### Calculated band gaps for crystals that contain tin

Here are 6 crystals that contain tin with their band gaps, calculated with PBE using FLEUR MaX-R8.1. These calculations start from structures that had already been relaxed with PBEsol. Unlike the other columns, the mean atomic mass is simply worked out from the formula.

```
crystal      structure  mean atomic mass (u)  band gap (eV)
Ni4CuAgSnSb      I-4m2                    81           0.00
Mn3Fe3Sn2        P-6m2                    71           0.00
Sn2SeS            R-3m                    87           0.00
Si2GeSn          P-4m2                    62           0.19
SnO2          I4_1/amd                    50           1.59
SnSiO4           I-4m2                    35           2.14
```

There is a tendency for a larger band gap to come with a lower mean atomic mass.